# Table of maximum shift of a host atom and defect formation energy for hydrogen interstitials

For each of 13 hydrogen interstitials, the table shows the maximum shift of a host atom and defect formation energy. These figures were computed with PBEsol, using VASP 6.6.1.

```
crystal,crystal structure,defect,max. shift of a host atom (Å),defect formation energy (eV)
MoB2,R-3m,"H interstitial, cell of 25 atoms",0.1,0.759
PdO,P4_2/mmc,"H interstitial, cell of 33 atoms",0.1,0.193
Al3BN4,P-42m,"H interstitial, +2.4% biaxial strain in the (001) plane, cell of 33 atoms",0.7,1.186
Sr2Al7In,C222,"H interstitial, cell of 31 atoms",0.2,0.262
Si,Cmcm,"H interstitial, +1% biaxial strain in the (11-20) plane, cell of 33 atoms",0.4,1.306
NbO2,I4_1/a,"H interstitial, cell of 25 atoms",0.4,0.848
LiMgN,Pnma,"H interstitial, cell of 25 atoms",0.3,1.721
VAlC2,P6_3mc,"H interstitial, cell of 33 atoms",0.2,0.086
AlF3,R-3c,"H interstitial, cell of 33 atoms",0.1,2.688
Al4CuRu,R-3m,"H interstitial, cell of 25 atoms",0.1,-0.100
Zr2HfNbO8,I-42m,"H interstitial, cell of 25 atoms",0.7,0.422
Ga4Sb3P,Amm2,"H interstitial, cell of 33 atoms",0.6,1.045
Si2GeN4,Imma,"H interstitial, cell of 29 atoms",0.2,2.496
```

The defect formation energy is highest for the H interstitial in AlF3, at 2.688 eV, and lowest for the H interstitial in Al4CuRu, at -0.100 eV. Knowing the defect formation energy of a crystal here says little about its maximum shift of a host atom.